This table holds 15 crystals of space group Cmc2_1 that contain oxygen. Each row gives the lattice parameter c and minimum optical phonon frequency, calculated with PBEsol in VASP 6.6.1.

```json
[
  {"crystal": "Cs2PbO3", "c (Å)": 6.09, "min. optical phonon at Γ (cm⁻¹)": 43.3},
  {"crystal": "Si2As2O", "c (Å)": 6.02, "min. optical phonon at Γ (cm⁻¹)": 68.6},
  {"crystal": "Si2P2O", "c (Å)": 5.80, "min. optical phonon at Γ (cm⁻¹)": 95.2},
  {"crystal": "MgHg2O3", "c (Å)": 5.60, "min. optical phonon at Γ (cm⁻¹)": 32.5},
  {"crystal": "K2SiO3", "c (Å)": 5.29, "min. optical phonon at Γ (cm⁻¹)": 72.6},
  {"crystal": "Li2PbO3", "c (Å)": 5.19, "min. optical phonon at Γ (cm⁻¹)": 65.7},
  {"crystal": "Li2SnO3", "c (Å)": 5.09, "min. optical phonon at Γ (cm⁻¹)": 97.4},
  {"crystal": "Al2O3", "c (Å)": 4.94, "min. optical phonon at Γ (cm⁻¹)": 153.1},
  {"crystal": "Na2GeO3", "c (Å)": 4.91, "min. optical phonon at Γ (cm⁻¹)": 131.3},
  {"crystal": "Si2N2O", "c (Å)": 4.87, "min. optical phonon at Γ (cm⁻¹)": 175.4},
  {"crystal": "Li2GeO3", "c (Å)": 4.85, "min. optical phonon at Γ (cm⁻¹)": 150.8},
  {"crystal": "Na2SiO3", "c (Å)": 4.82, "min. optical phonon at Γ (cm⁻¹)": 135.6},
  {"crystal": "Li2PNO2", "c (Å)": 4.70, "min. optical phonon at Γ (cm⁻¹)": 195.3},
  {"crystal": "Li2SiO3", "c (Å)": 4.67, "min. optical phonon at Γ (cm⁻¹)": 202.4},
  {"crystal": "B2O3", "c (Å)": 4.14, "min. optical phonon at Γ (cm⁻¹)": 274.2}
]
```

B2O3 has the highest minimum optical phonon frequency in the table, at 274.2 cm⁻¹. MgHg2O3 has the lowest, at 32.5 cm⁻¹. The minimum optical phonon frequency and the lattice parameter c tend to move in opposite directions. A higher minimum optical phonon frequency usually goes with a smaller lattice parameter c. An exception is Si2P2O against Li2PbO3: Si2P2O has the higher minimum optical phonon frequency of the two (95.2 cm⁻¹ against 65.7 cm⁻¹), yet its lattice parameter c of 5.80 Å is larger than that of Li2PbO3 (5.19 Å). The series Li2SiO3 202.4 cm⁻¹, Na2SiO3 135.6 cm⁻¹, K2SiO3 72.6 cm⁻¹ changes one element down a group. The minimum optical phonon frequency shrinks at every step.